The maximum zone-centre phonon frequency without LO shift, mean nearest-neighbour distance and band gap of crystals of space group R-3c

For 11 crystals of space group R-3c we tabulate the maximum zone-centre phonon frequency without LO shift, mean nearest-neighbour distance and band gap. These are computed results, obtained with PBEsol using the unnamed plane-wave code.

```
crystal   max. phonon at Γ, no LO shift (cm⁻¹)  mean nearest-neighbour distance (Å)  band gap (eV)
LuAlO3                                   759.6                                 1.94           5.08
YAlO3                                    760.5                                 1.96           5.05
YGaO3                                    706.4                                 2.01           4.10
Co2O3                                    673.1                                 1.87           0.44
ZnHgF3                                   475.5                                 2.15           0.00
CuAu2Sn3                                 207.4                                 2.68           0.00
Ni2O3                                    608.1                                 1.90           0.00
NiAu2Sn3                                 198.7                                 2.70           0.00
CuPd2Sn3                                 229.3                                 2.65           0.00
LiBiSe3                                  391.9                                 2.53           0.00
TiBiO3                                   645.5                                 2.09           0.00
```

For the mean nearest-neighbour distance, the extremes are NiAu2Sn3 (2.70 Å) and Co2O3 (1.87 Å), the former being the largest and the latter the smallest. The mean nearest-neighbour distance and the maximum zone-centre phonon frequency without LO shift tend to move in opposite directions: a larger mean nearest-neighbour distance mostly goes with a lower maximum zone-centre phonon frequency without LO shift. The trend does not hold for YAlO3 and Co2O3. Although the mean nearest-neighbour distance of YAlO3 is larger (1.96 Å against 1.87 Å), its maximum zone-centre phonon frequency without LO shift of 760.5 cm⁻¹ is higher than the 673.1 cm⁻¹ of Co2O3.